Films that contain silicon: electron affinity and band gap

Collected here are 9 films that contain silicon together with their electron affinity and band gap, as calculated in VASP with MS2. Before these calculations, the structures were relaxed with PBEsol, which is not the method used for the values themselves.

| crystal | crystal structure | film | electron affinity (eV) | band gap (eV) |
|---|---|---|---|---|
| Sr2Ca2SiGe(100) | Pmn2_1 | 9.8 Å | 2.521 | 0.37 |
| TiSiC2(11-20) | P3m1 | 9.7 Å | 3.166 | 1.14 |
| Si2Ge(100) | C2/m | 17.5 Å, H-capped | 3.689 | 1.18 |
| SnSiO4(010) | Cmmm | 12.9 Å | 5.662 | 1.78 |
| Si3N4(0001) | P6_3/m | 7.3 Å | 3.697 | 2.19 |
| SiGeO4(010) | Cmmm | 9.2 Å | 5.408 | 2.33 |
| Si5Se2O8(001) | – | 9 Å, Se at the surface | 3.896 | 2.82 |
| Si5S2O8(001) | – | 9 Å, S at the surface | 3.958 | 3.36 |
| SiO2(0001) | P3_221 | 9.1 Å | 4.473 | 4.08 |

The electron affinity and the band gap largely go together: a larger electron affinity usually comes with a larger band gap. SnSiO4(010) and Si5Se2O8(001) provide a counterexample. The electron affinity of SnSiO4(010) is larger (5.662 eV against 3.896 eV), but the band gap of SnSiO4(010) is smaller (1.78 eV against 2.82 eV). The 5 crystals that contain oxygen have a mean electron affinity of 4.679 eV, against 3.268 eV for the others. The largest electron affinity belongs to SnSiO4(010) (5.662 eV) and the smallest to Sr2Ca2SiGe(100) (2.521 eV).